Crystals of three elements: calculated density of states near the Fermi level and Fermi velocity

This table gives density of states near the Fermi level and Fermi velocity for 6 crystals of three elements. The values are not measured. They were calculated with PBEsol+D3, using GPAW. The structures used here are not relaxed with the same method. They were relaxed earlier with r2SCAN. The column with the mean atomic mass was not calculated. It is obtained from the formula of each crystal.

| crystal | DOS within 0.2 eV of the Fermi level (states/eV per atom) | mean Fermi velocity (×10⁵ m/s) | mean atomic mass (u) |
|---|---|---|---|
| Cd2TeSe (R-3m) | 0.367 | 4.443 | 107.8 |
| InCuAu2 (Heusler) | 0.267 | 13.178 | 143.1 |
| GaInSb2 (R-3m) | 0.591 | 8.826 | 107.0 |
| CuAu2Sn (Heusler) | 0.268 | 9.136 | 144.0 |
| CuAu2Bi (Heusler) | 0.497 | 8.269 | 166.6 |
| GaCuAu2 (Heusler) | 0.284 | 11.943 | 131.8 |

As a rule of thumb for this table, the higher the density of states near the Fermi level, the lower the Fermi velocity. Not every pair of crystals follows it. GaInSb2 and Cd2TeSe do not follow this tendency. GaInSb2 has the higher density of states near the Fermi level (0.591 states/eV per atom against 0.367 states/eV per atom), but its Fermi velocity is higher (8.826 ×10⁵ m/s against 4.443 ×10⁵ m/s). Although InCuAu2 and CuAu2Sn are almost equal in density of states near the Fermi level (0.267 states/eV per atom, 0.268 states/eV per atom), they differ clearly in Fermi velocity (13.178 ×10⁵ m/s, 9.136 ×10⁵ m/s). The density of states near the Fermi level is highest for GaInSb2, at 0.591 states/eV per atom, and lowest for InCuAu2, at 0.267 states/eV per atom.